This table holds calculated density of states near the Fermi level and maximum shift of a host atom for 13 titanium vacancies. The method is PBEsol, the program VASP.

| crystal | crystal structure | defect | DOS within 0.4 eV of the Fermi level (states/eV per atom) | max. shift of a host atom (Å) |
|---|---|---|---|---|
| TiRh3 | Cu3Au type | Ti vacancy, cell of 31 atoms | 0.968 | 0.02 |
| Ti5Re24 | I-43m | Ti vacancy (next to 12 Re and 4 Ti), cell of 28 atoms | 0.742 | 0.11 |
| HfTi7Si8 | Fmmm | Ti vacancy (site 2 of 4), cell of 31 atoms | 0.619 | 0.18 |
| Ti8N5 | P-4m2 | Ti vacancy (site 3 of 4), cell of 25 atoms | 0.569 | 0.08 |
| TiIrO4 | Cmmm | Ti vacancy, cell of 23 atoms | 0.551 | 0.20 |
| TiOsP | P-62m | Ti vacancy, cell of 26 atoms | 0.460 | 0.51 |
| ZrTi3N4 | Pm-3m | Ti vacancy, cell of 31 atoms | 0.407 | 0.10 |
| HfTiN2 | P4/mmm | Ti vacancy, cell of 31 atoms | 0.386 | 0.09 |
| TiRu | CsCl type | Ti vacancy, cell of 31 atoms | 0.382 | 0.08 |
| Ti4MoN5 | C2/m | Ti vacancy (site 2 of 2), cell of 29 atoms | 0.364 | 0.10 |
| HfTi5N6 | P2/m | Ti vacancy (site 3 of 3), cell of 23 atoms | 0.352 | 0.10 |
| Ti2CN | Pmmn | Ti vacancy (next to 2 C and 4 N), cell of 31 atoms | 0.225 | 0.09 |
| Ti4C3N | Pm-3m | Ti vacancy (next to 4 C and 2 N), cell of 31 atoms | 0.211 | 0.09 |

The largest maximum shift of a host atom in the table belongs to the Ti vacancy in TiOsP, 0.51 Å, the smallest to the Ti vacancy in TiRh3, 0.02 Å. Here the maximum shift of a host atom says little about the density of states near the Fermi level.